**Calculated densities of states near the Fermi level of crystals of the NiAs type**

For 6 crystals of the NiAs type, we report the densities of states near the Fermi level as obtained from calculations with PBEsol, run in Elk. The mean atomic mass in the table is not a result of the calculations but follows directly from the chemical formula.

| crystal | mean atomic mass (u) | DOS within 0.2 eV of the Fermi level (states/eV per atom) |
|---|---|---|
| GeTe | 100 | 0.16 |
| CrSb | 87 | 0.59 |
| CrAs | 63 | 0.62 |
| NbP | 62 | 0.41 |
| CrP | 41 | 0.60 |
| CrN | 33 | 0.71 |

Of all entries, CrN has the highest density of states near the Fermi level, at 0.71 states/eV per atom, while GeTe has the lowest density of states near the Fermi level, at 0.16 states/eV per atom. A higher mean atomic mass mostly goes together with a lower density of states near the Fermi level in this set, with some exceptions. Set against NbP, CrSb breaks the pattern: with 87 u its mean atomic mass is higher than the 62 u of NbP, but with 0.59 states/eV per atom its density of states near the Fermi level is higher than the 0.41 states/eV per atom of NbP. In the series CrN 0.71 states/eV per atom, CrP 0.60 states/eV per atom, CrAs 0.62 states/eV per atom, CrSb 0.59 states/eV per atom, where only one element changes as it moves down its group, the density of states near the Fermi level does not change in one direction throughout.